### Calculated densities of states near the Fermi level of crystals of four elements

For 11 crystals of four elements, the densities of states near the Fermi level given here were calculated with r2SCAN+rVV10, using VASP. All structures used here were previously relaxed with r2SCAN. The mean atomic mass is included for reference. It is derived from the composition, not calculated.

| crystal | mean atomic mass (u) | DOS within 0.2 eV of the Fermi level (states/eV per atom) |
|---|---|---|
| NiCu4AgSn2 (Pm) | 82.3 | 0.37 |
| Ta2WMoP4 (Pmm2) | 95.7 | 0.37 |
| KLaNb2O6 (P4/mmm) | 46.0 | 0.29 |
| W2MoSi5Ge (Cm) | 75.2 | 0.07 |
| ZrTi3Si3Ge (Pm) | 49.0 | 0.27 |
| NbAlRhRu (P4mm) | 81.0 | 0.60 |
| ScBi2S4I (P4/mmm) | 89.8 | 0.11 |
| Sr2CrSnO6 (Fm-3m) | 44.2 | 0.43 |
| ScP2S4I (P4/mmm) | 45.3 | 0.27 |
| ZrTaSiGe (Pmm2) | 93.2 | 0.37 |
| Ti2Cu5AgW2 (P4mm) | 88.9 | 0.42 |

The highest density of states near the Fermi level in the table belongs to NbAlRhRu (0.60 states/eV per atom), the lowest to W2MoSi5Ge (0.07 states/eV per atom). Within this table, the mean atomic mass and the density of states near the Fermi level show no clear relation to each other. For NiCu4AgSn2 and NbAlRhRu the mean atomic mass is nearly identical (82.3 u and 81.0 u), while the density of states near the Fermi level differs noticeably (0.37 states/eV per atom and 0.60 states/eV per atom).